# Table of effective electron masses: crystals of three elements

We ran PBE calculations in GPAW for 7 crystals of three elements, and the table shows the resulting effective electron masses. The mean atomic mass column needs no calculation of its own, since the formula fixes it.

| crystal | structure | electron mass (mₑ) | mean atomic mass (u) |
|---|---|---|---|
| ZrHfS4 | Imma | 0.31 | 66.33 |
| Zn5CdO6 | Cm | 0.10 | 44.61 |
| CrInO3 | Pna2_1 | 0.35 | 42.96 |
| MgZnO2 | Pm | 0.27 | 30.42 |
| Si7SnC8 | Pm | 0.35 | 25.71 |
| Si3CO8 | P3m1 | 0.60 | 18.69 |
| SiCO4 | P-6m2 | 0.64 | 17.35 |

Looking at mean atomic mass and effective electron mass side by side, most crystals with a higher mean atomic mass show a smaller effective electron mass. The trend does not hold for ZrHfS4 and Zn5CdO6. ZrHfS4 has a higher mean atomic mass than Zn5CdO6 (66.33 u and 44.61 u). Its effective electron mass of 0.31 mₑ is still larger than the 0.10 mₑ of Zn5CdO6. The effective electron mass spans from 0.10 mₑ for Zn5CdO6 up to 0.64 mₑ for SiCO4.